Computed surface energy and mean nearest-neighbour distance for a set of films that contain oxygen

Below are 16 films that contain oxygen with their surface energy and mean nearest-neighbour distance. All values were calculated with SevenNet-0+D3(BJ) using SevenNet.

\begin{tabular}{lrrrr}
\hline
crystal & crystal structure & film & surface energy (J/m²) & mean nearest-neighbour distance (Å) \\
\hline
HfO2(010) & P2\_1/c & 10.4 Å & 2.77 & 2.031 \\
Al2O3(110) & C2/m & 5.7 Å & 1.75 & 1.791 \\
HfSiO4(110) & I4\_1/amd & 11.7 Å & 1.57 & 1.719 \\
MgSiO3(001) & C2/m & 5.6 Å & 1.49 & 1.695 \\
GaInO3(0001) & R-3 & 4.7 Å & 1.41 & 2.011 \\
SrO(110) & rock salt & 9.0 Å & 1.37 & 2.467 \\
TiO2(001) & I4\_1/amd & 14.2 Å & 1.34 & 1.943 \\
LiTaO3(11-20) & R3c & 5.1 Å & 1.32 & 1.881 \\
MgO(001) & rock salt & 12.5 Å & 1.31 & 2.097 \\
Y2Si2O7(110) & C2/m & 5.4 Å & 1.30 & 1.741 \\
In2O3(0001) & R-3c & 9.7 Å & 1.27 & 2.096 \\
GeO2(100) & rutile & 11.1 Å & 1.17 & 1.874 \\
Ca4SbAsO(100) & I4mm & 11.4 Å & 0.90 & 2.582 \\
Ba3In2O6(101) & I4/mmm & 8.2 Å & 0.82 & 2.267 \\
ZrTiO4(110) & C2/m & 3.6 Å & 0.74 & 1.902 \\
SiGeO4(100) & C2 & 4.2 Å & 0.58 & 1.661 \\
\hline
\end{tabular}

Here mean nearest-neighbour distance and surface energy vary without a clear connection. HfO2(010) and GaInO3(0001) have nearly the same mean nearest-neighbour distance (2.031 Å and 2.011 Å) but clearly different surface energy (2.77 J/m² and 1.41 J/m²). Surface energy ranges from 0.58 J/m² for SiGeO4(100) to 2.77 J/m² for HfO2(010).